**Table of minimum direct gaps for crystals that contain selenium**

This table covers minimum direct gaps for 12 crystals that contain selenium. The numbers come from calculations. They were run in VASP with r2SCAN+rVV10. The crystal structures were relaxed beforehand with PBE. One column is not computed: the mean atomic mass. It is taken from the formula.

```
crystal      structure  minimum direct gap (eV)  mean atomic mass (u)
K2SeBr6          Fm-3m                      2.2                    71
AlAgSe2          I-42d                      1.6                    73
Zn4CdSe5         I-4m2                      1.4                    77
SrSnSe2           R-3m                      1.3                    91
BaZnSe2           P3m1                      1.3                    90
Zr3HfSe8         P-42m                      0.8                    90
Ge5SnTe4Se2         Cm                      0.7                    96
Pb6Se5S           C2/m                      0.7                   139
BaAg2SnSe4        I222                      0.6                    98
In2Se3            Imm2                      0.6                    93
SrCu2SnSe4        Ama2                      0.6                    81
Cd2HgTe2Se        P3m1                      0.2                   127
```

K2SeBr6 has the largest minimum direct gap in the table, at 2.2 eV. Cd2HgTe2Se has the smallest, at 0.2 eV. There is an inverse trend here. Where the mean atomic mass is higher, the minimum direct gap is mostly smaller. Not every pair fits. SrSnSe2 has the higher mean atomic mass, 91 u compared with 81 u for SrCu2SnSe4. Its minimum direct gap, 1.3 eV, is larger than the 0.6 eV of SrCu2SnSe4. The same kind of exception appears with Pb6Se5S and In2Se3. Pb6Se5S has the higher mean atomic mass of the two. It has 139 u, and In2Se3 has 93 u. The minimum direct gap of Pb6Se5S is nonetheless larger. Pb6Se5S has 0.7 eV, and In2Se3 has 0.6 eV.